The table lists 9 crystals that contain oxygen with their refractive index and shear modulus. All values were calculated with PBEsol in VASP.

| crystal | structure | long-wavelength refractive index | shear modulus (GPa) |
|---|---|---|---|
| Na2GaH4ClO4 | P4/nmm | 1.59 | 16 |
| TiSiO4 | I-4 | 1.61 | 25 |
| Sn2SO3 | R-3m | 2.16 | 46 |
| CsAlO2 | Fd-3m | 1.82 | 47 |
| ScZnInO4 | R3m | 2.16 | 53 |
| Sr2ScNbO6 | Amm2 | 2.21 | 69 |
| NbGaO4 | P2/c | 2.34 | 79 |
| ZrHfSiGeO8 | I-4 | 2.15 | 100 |
| Sc2Ti2O7 | Fd-3m | 2.57 | 101 |

In most cases, the crystal with the higher shear modulus also has the higher refractive index. Some pairs break this pattern. ZrHfSiGeO8 and Sr2ScNbO6 form an exception. The shear modulus of ZrHfSiGeO8 is 100 GPa, against 69 GPa for Sr2ScNbO6. The refractive index of ZrHfSiGeO8 is 2.15, which is lower than the 2.21 of Sr2ScNbO6. Sc2Ti2O7 has the highest shear modulus, with 101 GPa. Na2GaH4ClO4 has the lowest, with 16 GPa. Whether all of these crystals can be produced is not settled by these calculations. Some are known only as computed structures.